## Effective hole mass, effective electron mass and shear modulus of crystals of three elements

Listed below are 14 crystals of three elements with their effective hole mass, effective electron mass and shear modulus, each worked out in VASP 6.6.1 with rev-vdW-DF2.

\begin{tabular}{lrrrr}
\hline
crystal & structure & hole mass (mₑ) & electron mass (mₑ) & shear modulus (GPa) \\
\hline
Ga2TeSe & P6\_3mc & 0.2 & 0.1 & 16 \\
GaIn3S4 & Cm & 0.2 & 0.1 & 17 \\
In2SeS & Cm & 0.3 & 0.3 & 17 \\
B3AsN2 & Cm & 0.3 & 0.4 & 83 \\
In2BrCl & Amm2 & 0.3 & 0.2 & 8 \\
Ge4TeSe3 & Pm & 0.3 & 0.2 & 16 \\
Sr2MgS3 & P-3m1 & 0.5 & 0.4 & 33 \\
Si3GeS8 & I-42m & 0.9 & 0.5 & 20 \\
SiGeS4 & I4\_1/a & 1.0 & 0.3 & 19 \\
SiGe3S8 & I-42m & 1.1 & 0.3 & 18 \\
HfPtS4 & P3m1 & 1.2 & 0.6 & 25 \\
CaH2O2 & P-3m1 & 1.3 & 0.5 & 23 \\
NiH2O2 & P-3m1 & 1.3 & 1.5 & 41 \\
Ga5BN6 & P-62m & 1.9 & 0.3 & 47 \\
\hline
\end{tabular}

Looking down the shear modulus column, the largest value belongs to B3AsN2 (83 GPa) and the smallest to In2BrCl (8 GPa). The effective electron mass and the shear modulus mostly go up together in this table: a larger effective electron mass usually comes with a higher shear modulus. Si3GeS8 goes against this: its effective electron mass is larger than that of Ga5BN6 (0.5 mₑ against 0.3 mₑ), yet its shear modulus is lower (20 GPa against 47 GPa).